### Mean nearest-neighbour distance and density in a set of crystals of space group Cmcm

This table collects MACE-MPA-0 results for the mean nearest-neighbour distance and density of 9 crystals of space group Cmcm. I performed the calculations with MACE 0.3.16. The mean atomic mass in the table is not a result of the calculations but follows directly from each formula.

| crystal | mean atomic mass (u) | mean nearest-neighbour distance (Å) | density (g/cm³) |
|---|---|---|---|
| PbTe | 167.4 | 3.2970 | 7.77 |
| K2AuBi | 121.0 | 3.1572 | 5.47 |
| Sn2PbSeS2 | 98.0 | 2.8968 | 6.07 |
| VTe | 89.3 | 2.8167 | 6.75 |
| CoPbSO | 78.5 | 2.2410 | 7.23 |
| Ti3Sn | 65.6 | 2.9004 | 6.07 |
| LaY2TaO7 | 55.4 | 2.1156 | 6.55 |
| HfVH3 | 46.5 | 1.8484 | 9.05 |
| Y2SiO5 | 35.7 | 1.9197 | 4.33 |

I find the largest mean nearest-neighbour distance for PbTe and the smallest for HfVH3, at 3.2970 Å and 1.8484 Å respectively. Crystals with a higher mean atomic mass tend to have a larger mean nearest-neighbour distance as well. Compare VTe and Ti3Sn. The mean atomic mass of VTe is higher (89.3 u against 65.6 u), but its mean nearest-neighbour distance is smaller (2.8167 Å against 2.9004 Å), contrary to the tendency. Calculations of this type leave open whether each crystal can be made. Several of them are known only on paper.